The table holds calculated mean nearest-neighbour distances of 14 crystals of three elements. Method: r2SCAN. Program: VASP. The mean atomic mass is not a calculated result. It follows from the formula.

```
crystal          structure  mean atomic mass (u)  mean nearest-neighbour distance (Å)
Cs3AuTe           P6_3/mmc                144.66                                3.730
NaCaBr3   cubic perovskite                 60.56                                3.057
SiSn2Pb5               R3m                162.69                                2.827
Na3InSe2              Pmmm                 56.96                                2.774
Ta4Si7Ge              Imm2                 82.75                                2.672
Ca3H2I4             I4/mmm                 69.98                                2.650
ScRhSe        half-Heusler                 75.61                                2.623
TlCu2S2             I4/mmm                 79.12                                2.535
TiSnCl6              Fm-3m                 47.41                                2.404
Ti2SiC            P6_3/mmc                 33.96                                2.259
HgPt3O6               Cmmm                 88.18                                2.043
ZrTiO4                Pmmm                 33.85                                2.009
ZrTiO4               P-4m2                 33.85                                1.987
ScAsO4                 I-4                 30.65                                1.731
```

- Cs3AuTe has the largest mean nearest-neighbour distance in the table, 3.730 Å. The smallest mean nearest-neighbour distance belongs to ScAsO4, with 1.731 Å.
- A higher mean atomic mass mostly goes with a larger mean nearest-neighbour distance.
- HgPt3O6 does not follow this. Its mean atomic mass is higher than that of Na3InSe2, 88.18 u against 56.96 u. Yet its mean nearest-neighbour distance is smaller: 2.043 Å against 2.774 Å.